The following table gives formation energy, bulk modulus and Debye temperature for 15 crystals of four elements. Each value is a calculated one. The method is HSE06, and the program is the unnamed code.

| crystal | formation energy (eV/atom) | bulk modulus (GPa) | elastic Debye temperature (K) |
|---|---|---|---|
| Zr3HfCN3 (Pm-3m) | −1.6620 | 270 | 668 |
| TiMnIrGe (F-43m) | −0.4069 | 244 | 484 |
| Nb3V3CoRh (R3) | −0.1412 | 226 | 470 |
| LiCoIrSi (F-43m) | −0.5468 | 223 | 527 |
| AlNiCuIr (Pmmm) | −0.4469 | 209 | 404 |
| Zn2CdCo6Si3 (Cmmm) | −0.0446 | 189 | 515 |
| Al4CoNi2Rh (Pmmm) | −0.7813 | 187 | 541 |
| TaNbAl10Pt4 (Cmmm) | −0.7229 | 148 | 371 |
| Sc2InCu3O6 (C2/m) | −2.0875 | 143 | 419 |
| Zr3Al3Cu2Pt (P-62m) | −0.7231 | 140 | 425 |
| Zr3Al3Cu2Rh (P-62m) | −0.6643 | 136 | 423 |
| LaGa2Ag3O6 (C2/m) | −1.5180 | 124 | 332 |
| BaSr3CaO5 (Cm) | −2.7223 | 90 | 421 |
| Zn3SiGe2P6 (C2) | −0.2801 | 87 | 458 |
| MgSn3C4N8 (R-3m) | 0.1051 | 70 | 354 |

The formation energy is highest for MgSn3C4N8, at 0.1051 eV/atom. It is lowest for BaSr3CaO5, at −2.7223 eV/atom. In this set, the formation energy does not follow the bulk modulus in any clear way. A mean formation energy of −2.1093 eV/atom holds for the 3 crystals that contain oxygen. The other crystals have a mean formation energy of −0.5262 eV/atom.